# Calculated net spin moments per atom outside the frozen 4f shells of crystals of four elements

Calculations with r2SCAN in VASP give the net spin moments per atom outside the frozen 4f shells for the 11 crystals of four elements in the table below. The crystal structures used here had been relaxed beforehand with PBE+U. Unlike the other columns, the mean atomic mass needs no calculation of this kind, since the formula alone fixes it.

```
crystal             net moment per atom, without frozen 4f (μB)  mean atomic mass (u)
LaNd3Mn4O12 (Pm)                                            0.8                 49.17
PrMn3B4O12 (R32)                                            0.6                 27.05
Nd2MnRhO6 (P2_1/c)                                          0.4                 54.23
TbMn6AgO8 (R3)                                              0.0                 45.28
SmVPb2O6 (C2/c)                                             0.0                 71.17
BaHoVO4 (Aem2)                                              0.3                 59.60
CaPrMn4O7 (C2)                                              0.0                 39.44
Ho2MnNiO6 (P2_1/c)                                          0.5                 53.95
LaNdCo2O6 (Pmc2_1)                                          0.0                 49.70
Nd3Fe5GeO14 (P3)                                            0.2                 43.85
Li2TmNiO4 (P3_121)                                          0.1                 38.19
```

Averaged over the 6 crystals that contain manganese, the net spin moment per atom outside the frozen 4f shells is 0.4 μB, compared with 0.1 μB for the remaining crystals. For these crystals, the mean atomic mass does not rise or fall in any regular way with the net spin moment per atom outside the frozen 4f shells.